The maximum gap near the Fermi level, change in volume per atom and distance to the site's neighbours of 9 point defects in crystals that contain ruthenium are listed in the table below. All values were calculated with PBEsol in the unnamed code.

```
crystal    crystal structure                      defect  max. gap near the Fermi level (eV)  change in volume (%)  mean distance to neighbours (Å)
RuPSe                 P2_1/c                    8.33% Te                                 0.2                 2.223                           2.5282
RuP3                     P-1  Sn-doped, cell of 48 atoms                                 0.8                 1.632                           2.4453
RuS2                    Pa-3  Se-doped, cell of 48 atoms                                 0.4                 0.615                           2.3666
Ba2LaRuO6                R-3   F-doped, cell of 30 atoms                                 1.1                 0.573                           2.1464
RuP4                     P-1  Ir-doped, cell of 30 atoms                                 1.0                 0.336                           2.3784
RuSi                   P2_13  Os-doped, cell of 32 atoms                                 0.2                 0.243                           2.6915
RuTeSe                Pmn2_1  As-doped, cell of 24 atoms                                 0.2                -0.127                           2.5248
LaSc2RuO6                 R3  Ge-doped, cell of 40 atoms                                 1.4                -0.489                           1.9443
Al2Ru                   Fddd                      25% Si                                 0.5                -1.914                           2.6238
```

The crystals Se-doped RuS2 and Ir-doped RuP4 have nearly the same distance to the site's neighbours (2.3666 Å and 2.3784 Å) but clearly different maximum gaps near the Fermi level (0.4 eV and 1.0 eV). In most cases, the maximum gap near the Fermi level is smaller where the distance to the site's neighbours is larger. Counter to the trend, Sn-doped RuP3 shows a maximum gap near the Fermi level of 0.8 eV, which is larger than the 0.4 eV found for Se-doped RuS2, even though Sn-doped RuP3 has the larger distance to the site's neighbours (2.4453 Å against 2.3666 Å).